## Crystals of space group P3m1, computed mean nearest-neighbour distance and formation energy

For 9 crystals of space group P3m1, the mean nearest-neighbour distance and formation energy were calculated with MACE-MPA-0+D3(BJ) using MACE. The results are collected in the following table.

\begin{tabular}{lrr}
\hline
crystal & mean nearest-neighbour distance (Å) & formation energy (eV/atom) \\
\hline
In6SbAs2P3 & 2.5921 & -0.1332 \\
AlIn3As4 & 2.5706 & -0.2232 \\
CdHgTeSe & 2.7100 & -0.2785 \\
Ga3In5Se8 & 2.5950 & -0.5210 \\
Sn5SeS9 & 2.5850 & -0.5351 \\
Ga4TeSeS2 & 2.4299 & -0.5603 \\
MgZnS2 & 2.3576 & -1.1764 \\
Si3CO8 & 1.5072 & -2.3409 \\
LuYO3 & 2.2374 & -3.8062 \\
\hline
\end{tabular}

On the whole, the mean nearest-neighbour distance is larger where the formation energy is higher, though the tendency is not strict. Comparing In6SbAs2P3 with CdHgTeSe gives a counterexample. The formation energy is higher for In6SbAs2P3 (−0.1332 eV/atom against −0.2785 eV/atom), while the mean nearest-neighbour distance is smaller (2.5921 Å against 2.7100 Å). Of the crystals in the table, In6SbAs2P3 has the highest formation energy (−0.1332 eV/atom) and LuYO3 the lowest (−3.8062 eV/atom).